### Calculated band gaps of crystals of space group R3m

Values: band gaps of 13 crystals of space group R3m, obtained from rSCAN calculations run in GPAW. The crystal structures were relaxed beforehand with PBE. Unlike the other columns, the mean atomic mass is fixed by the formula.

```
crystal,mean atomic mass (u),band gap (eV)
GaInSb2,107,0.000
Cd2TeS,96,0.382
GaAlSb2,85,0.494
TaCu3Se3S,80,1.789
Ag3TeS3Cl,73,1.421
ZnCdSeS,72,1.490
GaBSbAs,69,0.910
TaCu3SeS3,68,1.960
Ga2In2AsP3,67,0.419
ZrTiPb2O6,65,2.975
HfSiC2,58,1.553
Si3Ge,39,0.749
Si3C,24,0.000
```

Mean band gap: 0.456 eV for the 4 crystals that contain gallium, 1.369 eV for the rest. Here band gap and mean atomic mass vary without a clear connection.